**Hafnium vacancies in crystals that contain oxygen: outward shift of the neighbours, defect formation energy and maximum shift of a host atom**

In MACE, with MACE-MPA-0, the outward shift of the neighbours, defect formation energy and maximum shift of a host atom were calculated for 13 hafnium vacancies in crystals that contain oxygen, and the table reports the results.

| crystal | crystal structure | defect | mean outward shift of neighbours (Å) | defect formation energy (eV) | max. shift of a host atom (Å) |
|---|---|---|---|---|---|
| Ba3ZrHf2O9 | P4/mmm | Hf vacancy, cell of 29 atoms | 0.08 | 16.129 | 0.10 |
| Hf2GeSnO8 | Cmm2 | Hf vacancy (site 2 of 2), cell of 23 atoms | 0.11 | 15.986 | 0.15 |
| HfSO | P2_13 | Hf vacancy, cell of 23 atoms | 0.21 | 8.798 | 0.22 |
| HfSnO4 | F-43m | Hf vacancy, cell of 23 atoms | -0.24 | 17.194 | 0.24 |
| Ba2SrHf3O9 | Cmmm | Hf vacancy (site 1 of 2), cell of 29 atoms | 0.09 | 16.706 | 0.26 |
| Hf2N2O | I4/mmm | Hf vacancy, cell of 24 atoms | 0.22 | 9.203 | 0.28 |
| HfTiO4 | I-4m2 | Hf vacancy, cell of 29 atoms | 0.17 | 15.850 | 0.29 |
| ZrHfO4 | C2/m | Hf vacancy, cell of 35 atoms | 0.20 | 15.804 | 0.29 |
| ZrHf3O8 | I-42m | Hf vacancy (site 1 of 2), cell of 23 atoms | 0.29 | 15.918 | 0.31 |
| Hf2SiSnO8 | I-4m2 | Hf vacancy (8-fold site), cell of 23 atoms | 0.26 | 17.160 | 0.42 |
| HfZn2SnO6 | R3 | Hf vacancy, cell of 39 atoms | 0.15 | 15.318 | 0.52 |
| HfGeO4 | I4_1/a | Hf vacancy, cell of 23 atoms | 0.32 | 15.975 | 0.79 |
| ZrHf2NbO8 | Amm2 | Hf vacancy, cell of 23 atoms | 0.33 | 10.643 | 1.16 |

At 1.16 Å, the maximum shift of a host atom of the Hf vacancy in ZrHf2NbO8 is the largest in the set. That of the Hf vacancy in Ba3ZrHf2O9, 0.10 Å, is the smallest. Taken over the whole table, a larger maximum shift of a host atom is mostly found together with a larger outward shift of the neighbours. An exception is the Hf vacancy in Hf2N2O against the Hf vacancy in HfZn2SnO6: the Hf vacancy in Hf2N2O has the larger outward shift of the neighbours of the two (0.22 Å against 0.15 Å), yet its maximum shift of a host atom of 0.28 Å is smaller than that of the Hf vacancy in HfZn2SnO6 (0.52 Å). A further case runs counter to this pattern. Of the two, the Hf vacancy in Hf2GeSnO8 has the larger outward shift of the neighbours (0.11 Å, against -0.24 Å for the Hf vacancy in HfSnO4), and still its maximum shift of a host atom is smaller, with 0.15 Å compared with 0.24 Å.

Here every defect is neutral, and atoms are exchanged with the pure elements when the energies are computed.